Mean nearest-neighbour distance, ionisation energy and band gap of films that contain silicon

The table below lists the mean nearest-neighbour distance, ionisation energy and band gap of 16 films that contain silicon. All values were calculated with PBE in VASP.

```
crystal	crystal structure	film	mean nearest-neighbour distance (Å)	ionisation energy (eV)	band gap (eV)
HfSiC2(11-20)	R3m	6.6 Å	1.9240	3.79	0.795
Mg2Si(110)	–	11 Å, Mg at the surface	2.7181	3.96	0.249
VCoSi(110)	half-Heusler	9.6 Å	2.2852	4.43	0.000
MgSiN2(11-20)	R3m	7.7 Å	1.7777	4.82	1.495
ZnAg2SiSe4(100)	I-4	9.0 Å	2.3690	5.63	1.313
ZnSiN2(11-20)	R3m	6.1 Å	1.7594	5.63	1.389
Si4SO7(010)	–	9 Å, S at the surface	1.6286	6.06	1.022
MgSiO3(001)	C2/m	11.1 Å	1.7041	6.07	2.553
Y2Si2O7(110)	–	11 Å, O at the surface	1.7488	6.31	4.212
Lu2Si2O7(110)	C2/m	16.0 Å	1.7438	6.54	4.035
SiS2(110)	–	14 Å, S at the surface	2.1096	6.77	2.481
SiO2(001)	rutile	6.7 Å	1.7180	6.90	2.262
HfSiO4(001)	I4_1/a	5.3 Å	1.7389	7.38	4.330
SnSiO4(100)	–	9 Å, O at the surface	1.7673	7.39	1.840
SiGeO4(001)	P2/c	9.3 Å	1.7273	7.41	3.201
ZrSiO4(110)	I4_1/amd	7.1 Å	1.7338	7.76	4.110
```

ZrSiO4(110) had the highest ionisation energy of all the crystals, 7.76 eV, whereas the ionisation energy of HfSiC2(11-20) was the lowest, 3.79 eV. When the crystals were compared, those with a higher ionisation energy mostly also had a larger band gap. This did not hold for SnSiO4(100) and Y2Si2O7(110). The ionisation energy of SnSiO4(100) was higher, 7.39 eV against 6.31 eV, yet its band gap was smaller, 1.840 eV against 4.212 eV. The mean ionisation energy was 6.87 eV for the 9 crystals that contain oxygen and 5.00 eV for the remaining ones.